What you see in the table are the density of states near the Fermi level, surface energy and work function of 14 films with (100) faces that contain tellurium, calculated with PBEsol using VASP.

```
crystal          crystal structure    film  DOS within 0.2 eV of the Fermi level (states/eV per atom)  surface energy (J/m²)  work function (eV)
MnCoTeC(100)                Pmn2_1   8.8 Å                                                       0.76                   0.12                4.62
PtSnTe4(100)                  C2/m  21.9 Å                                                       0.41                   0.14                4.57
Nb2Te3(100)                   C2/m   6.2 Å                                                       0.55                   0.16                4.57
ZnNiAs2Te2(100)             Pmn2_1   8.7 Å                                                       0.25                   0.18                4.53
ZrWTe8(100)                   P422  13.0 Å                                                       0.59                   0.22                4.77
Tl2NiSnTe4(100)              I-42m  12.5 Å                                                       0.78                   0.25                4.75
Au2SnTe3(100)                 Imm2   6.8 Å                                                       0.33                   0.27                4.74
InPb4Te5(100)               I4/mmm   9.0 Å                                                       0.12                   0.31                4.06
AuBiTe4(100)                  P2/m   5.9 Å                                                       0.77                   0.36                4.95
Pd2TeSe3(100)                 P2_1  19.0 Å                                                       0.51                   0.37                4.73
VCuTeO(100)                 P4/nmm   5.4 Å                                                       0.47                   0.61                3.98
NiPt2Te3(100)                 C2/m   8.3 Å                                                       0.55                   0.64                4.80
IrTe2(100)                    C2/m  10.0 Å                                                       0.47                   0.71                4.76
Rh3Te2(100)                   Cmcm   5.5 Å                                                       1.03                   1.06                4.87
```

The density of states near the Fermi level and the work function mostly go up together here. Where the density of states near the Fermi level is higher, the work function is usually larger too. One pair that breaks the pattern is MnCoTeC(100) and IrTe2(100). The density of states near the Fermi level of MnCoTeC(100) is 0.76 states/eV per atom and that of IrTe2(100) is 0.47 states/eV per atom, yet the work function of MnCoTeC(100), 4.62 eV, is smaller than the 4.76 eV of IrTe2(100).

Look also at Nb2Te3(100) and Au2SnTe3(100). Here Nb2Te3(100) has the higher density of states near the Fermi level, 0.55 states/eV per atom against 0.33 states/eV per atom, while its work function, at 4.57 eV, is smaller than that of Au2SnTe3(100), which is 4.74 eV. The work function spans from 3.98 eV for VCuTeO(100) up to 4.95 eV for AuBiTe4(100).